Calculated values of the density and mean nearest-neighbour distance for 11 crystals that contain carbon are collected in the table. The calculations used CHGNet 0.3.0 in the chgnet package. One column is not a calculated result: the mean atomic mass, which is fixed by the formula.

```
crystal     structure  density (g/cm³)  mean atomic mass (u)  mean nearest-neighbour distance (Å)
Ti2AlC       P6_3/mmc            4.010                    34                                 2.30
Zr4WC5           R-3m            8.064                    61                                 2.30
Ta4AlC3      P6_3/mmc           12.712                    98                                 2.28
TaW3C2       P6_3/mmc           16.222                   126                                 2.26
Nb5C6        P6_3/mcm            6.556                    49                                 2.22
SnC       zinc blende            6.593                    65                                 2.20
TaC          P6_3/mmc           12.089                    96                                 2.15
TiVC2            R-3m            5.348                    31                                 2.11
Ti2BC          P2_1/m            4.655                    30                                 2.01
SiC               R3m            3.171                    20                                 1.89
Be2C     antifluorite            2.455                    10                                 1.88
```

In most cases, a crystal with a higher mean atomic mass also has a larger mean nearest-neighbour distance. TaC goes against this tendency. Its mean atomic mass is higher than that of Ti2AlC (96 u against 34 u), yet its mean nearest-neighbour distance, 2.15 Å, is smaller than the 2.30 Å of Ti2AlC.